Crystals of three elements: net spin moments per atom

The net spin moments per atom below are computed values. We got them with HSEsol in VASP, for 8 crystals of three elements. The structures weren't relaxed with the same method. That was done beforehand with PBE+D3(BJ). The mean atomic mass is just the formula, worked out. No calculation needed.

| crystal | structure | mean atomic mass (u) | net moment per atom (μB) |
|---|---|---|---|
| Ti2I3Cl3 | Pm | 72.8 | 0.00 |
| HfVTe4 | P2/m | 123.3 | 0.27 |
| TaVTe4 | P2/m | 123.7 | 0.30 |
| NdIO | P4/nmm | 95.7 | 1.00 |
| TiVI6 | P-31m | 107.5 | 0.37 |
| Fe2AsI | P4mm | 78.4 | 1.50 |
| VAsBr | P3m1 | 68.6 | 0.33 |
| Ti2Br3Cl3 | Pm | 55.2 | 0.00 |

The net spin moment per atom doesn't tell you much about the mean atomic mass here. They aren't related in any clear way. Average the net spin moment per atom over the 3 crystals that contain titanium. You get 0.12 μB. Over the rest, 0.68 μB.